Films with (11-20) faces that contain nitrogen: surface energy and work function

The table lists the surface energy and work function of 14 films with (11-20) faces that contain nitrogen, all calculated with PBE in VASP 6.6.1.

| crystal | crystal structure | film | surface energy (J/m²) | work function (eV) |
|---|---|---|---|---|
| Sr2N(11-20) | R-3m | 3.9 Å | 0.39 | 1.85 |
| Hf3N2(11-20) | R-3m | 6.4 Å | 2.44 | 3.23 |
| Ti4Al2CN(11-20) | P-3m1 | 7.6 Å | 2.32 | 3.27 |
| NbVN2(11-20) | P-6m2 | 4.3 Å | 2.80 | 3.76 |
| WN2(11-20) | P6_3/mmc | 4.4 Å | 3.23 | 3.86 |
| ZrTaN2(11-20) | P-6m2 | 7.7 Å | 2.31 | 3.91 |
| HfTaNb2N4(11-20) | P3m1 | 6.0 Å | 2.38 | 3.92 |
| Hf2PN(11-20) | R-3m | 5.1 Å | 1.63 | 3.97 |
| HfMoCN(11-20) | P3m1 | 7.5 Å | 2.53 | 4.02 |
| Nb3CN2(11-20) | P-6m2 | 7.5 Å | 2.73 | 4.03 |
| Ta2Nb2CN3(11-20) | P3m1 | 4.5 Å | 2.89 | 4.03 |
| ZrRuN2(11-20) | R-3m | 5.0 Å | 2.82 | 4.03 |
| TaNbCN(11-20) | P3m1 | 7.5 Å | 2.70 | 4.19 |
| MoN(11-20) | WC type | 10.1 Å | 1.83 | 4.28 |

In this table, the surface energy and the work function show no clear relation to each other.